# Crystals of space group P3m1: minimum direct gaps

Here we have calculated the minimum direct gaps for 6 crystals of space group P3m1, using HSE06+D3(BJ) as the method and the unnamed code as the program, and collected the results in a table. For these calculations we started from crystal structures that had been relaxed with PBE. We should keep in mind that the mean atomic mass is fixed by the formula and is therefore not a calculated result.

```
crystal,mean atomic mass (u),minimum direct gap (eV)
Al3As2P,43.63,2.86
Ti2Si3C5,24.00,1.80
Si4SnC5,29.11,3.13
Si4GeC5,24.50,3.84
Hf2Si3C5,50.13,1.78
GaIn2As2P,80.03,0.27
```

If we sort the table by minimum direct gap, Si4GeC5 comes out on top with 3.84 eV, and GaIn2As2P sits at the bottom with 0.27 eV. In most cases, the crystal with the larger minimum direct gap of a pair is also the one whose mean atomic mass is lower, so one property tends to fall as the other rises.

The comparison of Si4SnC5 with Ti2Si3C5 goes against the trend. Although Si4SnC5 has the larger minimum direct gap of the two, 3.13 eV rather than 1.80 eV, its mean atomic mass is higher: 29.11 u against 24.00 u. Looking only at the minimum direct gap, we could hardly tell Ti2Si3C5 (1.80 eV) from Hf2Si3C5 (1.78 eV). Their mean atomic mass, on the other hand, is clearly different, with 24.00 u and 50.13 u.